Calculated longitudinal speed of sound, volume per atom and transverse speed of sound of crystals that contain ruthenium

For each of 12 crystals that contain ruthenium the table gives longitudinal speed of sound, volume per atom and transverse speed of sound from r2SCAN calculations run in the unnamed code. Such calculations cannot tell whether all of these crystals can be prepared. Some of them are known only on paper.

\begin{tabular}{lrrrr}
\hline
crystal & structure & longitudinal speed of sound (km/s) & volume per atom (Å³) & transverse speed of sound (km/s) \\
\hline
Al4Co2CuRu & I4/mmm & 7.11 & 12.2 & 4.10 \\
TaAlCoRu & P4mm & 5.70 & 13.8 & 3.03 \\
Sc2AlRu & P4/mmm & 6.30 & 17.6 & 3.57 \\
PaInRu2 & Heusler & 4.34 & 18.4 & 1.73 \\
AlRu2Ge & P4/mmm & 6.44 & 13.3 & 3.53 \\
Al4NiRu3 & Im-3m & 7.05 & 12.9 & 4.04 \\
RuWSi & half-Heusler & 5.81 & 16.2 & 2.90 \\
Ga2Ru & P4/mmm & 5.54 & 16.7 & 3.04 \\
TiAlRhRu & P4mm & 6.67 & 13.9 & 3.68 \\
Al4CoRu3 & Im-3m & 6.99 & 12.8 & 3.95 \\
NiRu3 & P-6m2 & 6.57 & 12.9 & 3.61 \\
Ga2Ru & Fddd & 5.74 & 14.0 & 3.25 \\
\hline
\end{tabular}

Of all entries, PaInRu2 reaches the largest volume per atom, 18.4 Å³, while Al4Co2CuRu has the smallest volume per atom, 12.2 Å³. On the whole, the volume per atom is smaller for crystals whose longitudinal speed of sound is higher. An exception: Sc2AlRu has a higher longitudinal speed of sound than TaAlCoRu (6.30 km/s against 5.70 km/s), yet its volume per atom is larger (17.6 Å³ against 13.8 Å³). Mean volume per atom: 12.9 Å³ for the 3 crystals that contain cobalt, 15.1 Å³ for the remaining ones.